The table lists 7 crystals of four elements with their effective hole mass, minimum direct gap and effective electron mass. We calculate all values with PW91 in GPAW 26.7.0. Before these calculations we relax all structures with LDA.

```
crystal           hole mass (mₑ)  minimum direct gap (eV)  electron mass (mₑ)
Zn4CdSnO6 (R3)               0.7                    1.710               1.343
Mg3Cd4HgS8 (Pm)              0.5                    1.404               0.174
Mg3Cd4HgTe8 (Pm)             0.2                    0.970               0.094
Li2In2Se3S (C2)              0.5                    1.857               0.234
ZnCdHgTe3 (Imm2)             0.1                    0.414               0.039
GaB2PN2 (P3m1)               0.4                    1.373               0.408
MgZn4CdO6 (R3)               0.5                    0.997               0.181
```

As a rule, a larger minimum direct gap comes with a larger effective hole mass. The rule is a tendency, not a law. An exception is Li2In2Se3S against Zn4CdSnO6. Its minimum direct gap is larger (1.857 eV against 1.710 eV), yet its effective hole mass is smaller (0.5 mₑ against 0.7 mₑ). The minimum direct gap of Li2In2Se3S is 1.857 eV. This is the largest value here. The smallest value belongs to ZnCdHgTe3, at 0.414 eV.